Computed values of band gap and formation energy in crystals of space group Pmm2 that contain selenium

GPAW was used with PBE to calculate band gap and formation energy. The calculations cover 11 crystals of space group Pmm2 that contain selenium. The table below gives the results. The column for mean atomic mass does not come from the calculations. It is derived from the formula of each crystal.

```
crystal      mean atomic mass (u)  band gap (eV)  formation energy (eV/atom)
TaNbSe5                     95.53           0.00                       −0.39
Ba2ZrTiSe6                  88.76           0.00                       −1.50
Zr2HfGeSe8                  88.78           0.00                       −0.93
Ba2HfTiSe6                  97.48           0.00                       −1.49
Ta2Se5                     108.11           0.00                       −0.37
CdHgTeSe                   129.89           0.00                       −0.37
ZnHgTeSe                   118.14           0.00                       −0.38
K2TaNbSe6                   82.59           0.00                       −0.80
HgPbTeSe                   153.59           0.00                       −0.22
BaTiH2Se2                   57.53           0.66                       −0.85
Mg2Cd2Te3Se                 91.90           1.19                       −0.73
```

Sorting by mean atomic mass gives a rough picture of the formation energy. Crystals with a higher mean atomic mass mostly also have a higher formation energy. The tendency does not hold for every pair. For Ba2HfTiSe6, the mean atomic mass is higher than for K2TaNbSe6 (97.48 u and 82.59 u), but the formation energy is lower (−1.49 eV/atom and −0.80 eV/atom). Averaged over the 3 crystals that contain titanium, the formation energy is −1.28 eV/atom. Averaged over the others, it is −0.52 eV/atom.